# Calculated static permittivity, heat capacity at 300 K and Young's modulus of crystals that contain lithium

This table holds the static permittivity, heat capacity at 300 K and Young's modulus of 16 crystals that contain lithium. All values were computed in VASP 6.6.1 at the PBEsol level.

| crystal | structure | static relative permittivity | isobaric heat capacity at 300 K (J/(K·mol of atoms)) | Young's modulus (GPa) |
|---|---|---|---|---|
| LiTaO3 | R3c | 40.40 | 19.28 | 222.5 |
| LiLuO2 | I4_1/amd | 18.80 | 20.71 | 160.3 |
| LiO | P6_3/mmc | 8.99 | 19.03 | 131.3 |
| LiNbO3 | R-3 | 21.74 | 19.60 | 104.2 |
| LiYS2 | R-3m | 17.50 | 23.63 | 81.2 |
| Li8SeS3 | Pm-3m | 7.54 | 21.55 | 75.5 |
| Li3As | P6_3/mmc | 11.97 | 21.74 | 73.7 |
| NaLiN2O6 | R-3 | 6.21 | 17.18 | 50.2 |
| Li2ZnSnS4 | I-42m | 8.18 | 21.95 | 49.1 |
| Li2Te | antifluorite | 8.27 | 22.92 | 45.9 |
| K2Li2SeS | Imma | 8.44 | 23.63 | 43.3 |
| NaLi3Te2 | Pn-3m | 9.51 | 23.89 | 34.5 |
| KLiTe | P6_3/mmc | 8.54 | 23.92 | 34.0 |
| LiGaTe2 | I-42d | 10.04 | 23.37 | 32.6 |
| LiBr | zinc blende | 4.71 | 22.98 | 16.7 |
| LiI | zinc blende | 4.98 | 23.41 | 12.7 |

The heat capacity at 300 K and the Young's modulus tend to run against each other. A higher heat capacity at 300 K usually comes with a lower Young's modulus. LiYS2 and Li2Te go the other way. Although the heat capacity at 300 K of LiYS2 is higher (23.63 J/(K·mol of atoms) versus 22.92 J/(K·mol of atoms)), its Young's modulus of 81.2 GPa is higher than the 45.9 GPa found for Li2Te. The same holds for LiLuO2 against NaLiN2O6. With 20.71 J/(K·mol of atoms), the heat capacity at 300 K of LiLuO2 is higher than that of NaLiN2O6 (17.18 J/(K·mol of atoms)), and still the Young's modulus of LiLuO2, 160.3 GPa, is higher than that of NaLiN2O6, 50.2 GPa. For LiTaO3 the heat capacity at 300 K is 19.28 J/(K·mol of atoms) and the Young's modulus 222.5 GPa. For LiO the heat capacity at 300 K is about the same, 19.03 J/(K·mol of atoms), but the Young's modulus is 131.3 GPa. The heat capacity at 300 K ranges from 17.18 J/(K·mol of atoms) for NaLiN2O6 up to 23.92 J/(K·mol of atoms) for KLiTe. The 5 crystals that contain oxygen have a mean heat capacity at 300 K of 19.16 J/(K·mol of atoms), the others one of 23.00 J/(K·mol of atoms). Calculations of this kind do not show whether all of these crystals can be made. Some of them exist only on paper.